## Table of mean nearest-neighbour distance and surface energy for films that contain magnesium

Here you find 12 films that contain magnesium with their mean nearest-neighbour distance and surface energy, each calculated with SevenNet-l3i5+D3(BJ) in SevenNet 0.13.0.

| crystal | crystal structure | film | mean nearest-neighbour distance (Å) | surface energy (J/m²) |
|---|---|---|---|---|
| Mg4NiO5(100) | C2/m | 12.8 Å | 2.011 | 3.360 |
| Mg4ZnO5(100) | C2/m | 12.9 Å | 2.011 | 3.281 |
| MgZnO2(11-20) | R-3m | 4.6 Å | 2.031 | 2.218 |
| MgO(001) | rock salt | 10.4 Å | 2.100 | 1.360 |
| MgPbO2(100) | P4/nmm | 4.8 Å | 2.059 | 1.220 |
| Mg2SeS(11-20) | R3m | 8.3 Å | 2.424 | 0.723 |
| MgCdSeS(11-20) | R3m | 8.4 Å | 2.460 | 0.609 |
| Mg4TeSe3(010) | Cm | 8.6 Å | 2.547 | 0.593 |
| Mg5TeS4(100) | I-4m2 | 4.1 Å | 2.417 | 0.562 |
| Na2MgPb(10-10) | P6_3/mmc | 4.5 Å | 2.981 | 0.544 |
| Mg2ZnHgSe4(010) | Cm | 8.4 Å | 2.494 | 0.476 |
| MgTe(110) | zinc blende | 16.1 Å | 2.746 | 0.449 |

You can see a tendency for the mean nearest-neighbour distance to be smaller where the surface energy is higher. Compare MgCdSeS(11-20) and Mg5TeS4(100): the surface energy is 0.609 J/m² for MgCdSeS(11-20) and 0.562 J/m² for Mg5TeS4(100), while the mean nearest-neighbour distance is 2.460 Å and 2.417 Å. So MgCdSeS(11-20) has the higher surface energy but a larger mean nearest-neighbour distance. Averaged over the 5 crystals that contain oxygen, the surface energy comes to 2.288 J/m². The other crystals give a mean of 0.565 J/m². The surface energy ranges from 0.449 J/m² for MgTe(110) up to 3.360 J/m² for Mg4NiO5(100).